### Computed volume per atom and net spin moment per atom of selected crystals that contain rhodium

For 16 crystals that contain rhodium, we calculated the volume per atom and net spin moment per atom with PBE, using VASP 6.6.1, and collect the results in the following table. The mean atomic mass in the table is not a result of the calculations. It follows directly from the chemical formula.

```
crystal,structure,volume per atom (Å³),net moment per atom (μB),mean atomic mass (u)
Co2Ni2RhC2,Pbam,10.27,0.06,51.7
Co2Rh3B2C2,P6_3/mmc,9.86,0.00,52.5
Cu3RhN,Pm-3m,11.57,0.08,61.5
V6Mn16Rh7,Fm-3m,14.85,1.31,65.7
Mn3Rh4Si3,Cmc2_1,13.94,0.00,66.1
Co5Rh,Pmm2,11.53,1.49,66.3
Co3Rh,Cmc2_1,11.87,1.45,69.9
Zn3Ni2Rh7C3,Pmma,12.13,0.10,71.3
Fe3Rh2Ge,Fd-3m,14.39,1.67,74.3
Fe2Rh11OsC6,Cm,11.55,0.23,75.3
Y5Fe4Rh11B4,P4/mmm,14.72,0.30,76.8
CoRh,P4/nmm,12.59,0.93,80.9
CoRh,CsCl type,13.07,1.57,80.9
TiMnRh6,P6_3/mmc,13.98,0.00,90.0
EuRh2As2,I4/mmm,19.15,1.42,101.5
Ta3Fe2Rh,Cmmm,15.12,0.49,126.2
```

At the two ends of the range in volume per atom are EuRh2As2, with 19.15 Å³, and Co2Rh3B2C2, with 9.86 Å³. In most cases, a higher mean atomic mass goes together with a larger volume per atom. Fe2Rh11OsC6 is an exception to this trend: its mean atomic mass is higher than that of V6Mn16Rh7 (75.3 u against 65.7 u), yet its volume per atom is smaller (11.55 Å³ against 14.85 Å³). For the 4 crystals that contain carbon, the mean volume per atom comes to 10.95 Å³. The other crystals give a mean of 13.90 Å³.